Here we collect the densities of states near the Fermi level of 9 crystals that contain silicon. The values come from calculations with revPBE, run in GPAW. These calculations start from structures relaxed beforehand with PBE. The mean atomic mass is set by the formula of each crystal. The calculations do not affect it.

```
crystal            mean atomic mass (u)  DOS within 0.2 eV of the Fermi level (states/eV per atom)
Pt3IrSi2Ge2 (Pm)                 122.36                                                       0.28
Ti2NbVSi4 (Pmm2)                  43.99                                                       0.62
TiSiSnC (Pmm2)                    51.67                                                       0.60
VSi (Amm2)                        39.51                                                       0.56
HfIrSi2 (Pmn2_1)                 106.72                                                       0.40
HfTiSi3Ge (C2)                    63.87                                                       0.35
Pt4Si3Ge (R3m)                   117.15                                                       0.22
TaSiSnC (Pmm2)                    84.94                                                       0.57
HfTaMo2Si4 (Pmmm)                 82.96                                                       0.58
```

- The mean atomic mass and the density of states near the Fermi level tend to move in opposite directions. A higher mean atomic mass usually goes with a lower density of states near the Fermi level.
- TiSiSnC and VSi break the pattern. The mean atomic mass is 51.67 u for TiSiSnC and 39.51 u for VSi. The density of states near the Fermi level is 0.60 states/eV per atom for TiSiSnC and 0.56 states/eV per atom for VSi, so that of TiSiSnC is higher.
- The lowest density of states near the Fermi level belongs to Pt4Si3Ge (0.22 states/eV per atom). The highest belongs to Ti2NbVSi4 (0.62 states/eV per atom).
- The 3 crystals that contain germanium have a mean density of states near the Fermi level of 0.28 states/eV per atom. The others have a mean of 0.55 states/eV per atom.